Listed here are the outward shift of the neighbours and defect formation energy of 9 silicon vacancies. Each value was computed with MACE-MPA-0 in MACE.

```
crystal	crystal structure	defect	mean outward shift of neighbours (Å)	defect formation energy (eV)
MgSiN2	I-42d	Si vacancy, cell of 31 atoms	0.215	12.1
ZrCuSiAs	P4/nmm	Si vacancy, cell of 31 atoms	0.025	2.2
V2CoNiSi2	R3m	Si vacancy (next to 3 Co and 1 Ni), cell of 23 atoms	0.021	3.6
Pd6Si2Ge	P3	Si vacancy (site 2 of 2), cell of 26 atoms	-0.036	2.4
TiPdSi2	Pmc2_1	Si vacancy (next to 3 Pd, 2 Si and 4 Ti), cell of 31 atoms	-0.078	0.6
SiGe	wurtzite	Si vacancy, cell of 35 atoms	-0.250	2.1
Si3Ge2	Imm2	Si vacancy (site 3 of 6), cell of 29 atoms	-0.270	2.4
Si2Ge2Sn	Cm	Si vacancy (next to 3 Ge and 1 Si), cell of 29 atoms	-0.584	1.2
SiGe4SnPb2	Amm2	Si vacancy, cell of 31 atoms	-0.711	0.7
```

The outward shift of the neighbours is largest for the Si vacancy in MgSiN2 (0.215 Å) and smallest for the Si vacancy in SiGe4SnPb2 (-0.711 Å). Most pairs of crystals follow one pattern. The one with the higher defect formation energy also has the larger outward shift of the neighbours.

This does not hold for the Si vacancy in Si3Ge2 and the Si vacancy in TiPdSi2. The Si vacancy in Si3Ge2 has the higher defect formation energy of the two, 2.4 eV against 0.6 eV. Its outward shift of the neighbours of -0.270 Å is smaller than the -0.078 Å of the Si vacancy in TiPdSi2. Averaged over the 5 crystals that contain germanium, the outward shift of the neighbours is -0.370 Å. For the others it is 0.046 Å.

Each defect is neutral. Its energy assumes atoms are exchanged with the pure elements.